# Results for crystals of four elements: net spin moments per atom

Values of net spin moments per atom were calculated for 15 crystals of four elements using r2SCAN in VASP and are tabulated here. The crystal structures were relaxed with PBE+U before these calculations. The mean atomic mass is not a calculated result but follows directly from the formula.

| crystal | structure | mean atomic mass (u) | net moment per atom (μB) |
|---|---|---|---|
| RbFePdF5 | Imma | 43 | 0.000 |
| KCrSbO4 | R-3 | 40 | 0.428 |
| MnWP2O8 | P2_1/m | 36 | 0.250 |
| BaLaNi3O7 | Cm | 47 | 0.000 |
| ZnNiSiO4 | Pnma | 31 | 0.000 |
| VCuAgO3 | Pnna | 45 | 0.167 |
| Ti2VPbO7 | P2_1/m | 42 | 0.091 |
| YCr2CdO6 | Pm | 40 | 0.500 |
| Ba3TiCr2O9 | P6_3/mmc | 47 | 0.000 |
| RbKCo2O4 | P-1 | 38 | 0.000 |
| VGeCO5 | P3_1 | 27 | 0.125 |
| SrVB3O7 | Cmme | 24 | 0.167 |
| Ni3Ag2Pb2O6 | P-31m | 69 | 0.000 |
| VCoO2F2 | Ama2 | 30 | 0.333 |
| Cd2FeRuO6 | Cmcm | 48 | 0.594 |

The 3 crystals that contain nickel have a mean net spin moment per atom of 0.000 μB, against 0.221 μB for the others. No consistent trend links the net spin moment per atom to the mean atomic mass across these crystals.